**Table of maximum shift of a host atom and outward shift of the neighbours, point defects in crystals that contain tin**

For 16 point defects in crystals that contain tin, maximum shift of a host atom and outward shift of the neighbours were calculated with CHGNet 0.3.0, using the chgnet package. The results are tabulated below.

```json
[
  {"crystal": "SnO2", "crystal structure": "P4_2/mnm", "defect": "O vacancy, cell of 23 atoms", "max. shift of a host atom (Å)": 0.11, "mean outward shift of neighbours (Å)": 0.09},
  {"crystal": "Si2Sn", "crystal structure": "Pm", "defect": "Si vacancy (site 3 of 8), cell of 23 atoms", "max. shift of a host atom (Å)": 0.19, "mean outward shift of neighbours (Å)": -0.07},
  {"crystal": "Si2GeSnO8", "crystal structure": "Cmmm", "defect": "O vacancy (next to 1 Ge, 1 Si and 1 Sn), cell of 23 atoms", "max. shift of a host atom (Å)": 0.38, "mean outward shift of neighbours (Å)": 0.00},
  {"crystal": "Pt2Si3Sn2C3", "crystal structure": "P3m1", "defect": "C vacancy (next to 1 Si), cell of 39 atoms", "max. shift of a host atom (Å)": 0.22, "mean outward shift of neighbours (Å)": 0.22},
  {"crystal": "Si2SnC3", "crystal structure": "I-4m2", "defect": "C-on-Sn antisite, cell of 30 atoms", "max. shift of a host atom (Å)": 0.56, "mean outward shift of neighbours (Å)": -0.56},
  {"crystal": "Si5Sn", "crystal structure": "Fmm2", "defect": "Sn vacancy (site 1 of 2), cell of 35 atoms", "max. shift of a host atom (Å)": 0.69, "mean outward shift of neighbours (Å)": -0.33},
  {"crystal": "Si4GeSnN8", "crystal structure": "Pm", "defect": "N-on-Si antisite (site 4 of 4), cell of 28 atoms", "max. shift of a host atom (Å)": 0.78, "mean outward shift of neighbours (Å)": -0.13},
  {"crystal": "Si4SnC5", "crystal structure": "P3m1", "defect": "Si vacancy (site 2 of 4), cell of 29 atoms", "max. shift of a host atom (Å)": 0.28, "mean outward shift of neighbours (Å)": 0.27},
  {"crystal": "Si5SnC6", "crystal structure": "Cm", "defect": "C vacancy (site 1 of 6), cell of 35 atoms", "max. shift of a host atom (Å)": 0.18, "mean outward shift of neighbours (Å)": 0.15},
  {"crystal": "CdCu2SnS4", "crystal structure": "I-42m", "defect": "Cd vacancy, cell of 31 atoms", "max. shift of a host atom (Å)": 0.10, "mean outward shift of neighbours (Å)": -0.04},
  {"crystal": "SnC", "crystal structure": "P6_3mc", "defect": "Sn vacancy (site 4 of 4), cell of 47 atoms", "max. shift of a host atom (Å)": 0.22, "mean outward shift of neighbours (Å)": 0.16},
  {"crystal": "Si2Ge3SnN8", "crystal structure": "Pm", "defect": "Sn-on-Si antisite (site 1 of 2), cell of 28 atoms", "max. shift of a host atom (Å)": 0.64, "mean outward shift of neighbours (Å)": 0.25},
  {"crystal": "ZnCdSnO4", "crystal structure": "Pmma", "defect": "Sn vacancy, cell of 27 atoms", "max. shift of a host atom (Å)": 0.67, "mean outward shift of neighbours (Å)": 0.29},
  {"crystal": "CsTlSnF6", "crystal structure": "P3m1", "defect": "F vacancy (1-fold site), cell of 26 atoms", "max. shift of a host atom (Å)": 0.70, "mean outward shift of neighbours (Å)": 0.04},
  {"crystal": "Si6GeSn3", "crystal structure": "R3m", "defect": "Sn vacancy (site 3 of 3), cell of 29 atoms", "max. shift of a host atom (Å)": 2.44, "mean outward shift of neighbours (Å)": -0.79},
  {"crystal": "SnPb2Se3", "crystal structure": "P-3m1", "defect": "Sn vacancy, cell of 23 atoms", "max. shift of a host atom (Å)": 0.12, "mean outward shift of neighbours (Å)": 0.01}
]
```

The Sn vacancy in ZnCdSnO4 has the largest outward shift of the neighbours, 0.29 Å. The Sn vacancy in Si6GeSn3 has the smallest, −0.79 Å. Maximum shift of a host atom and outward shift of the neighbours show no clear relation in this table.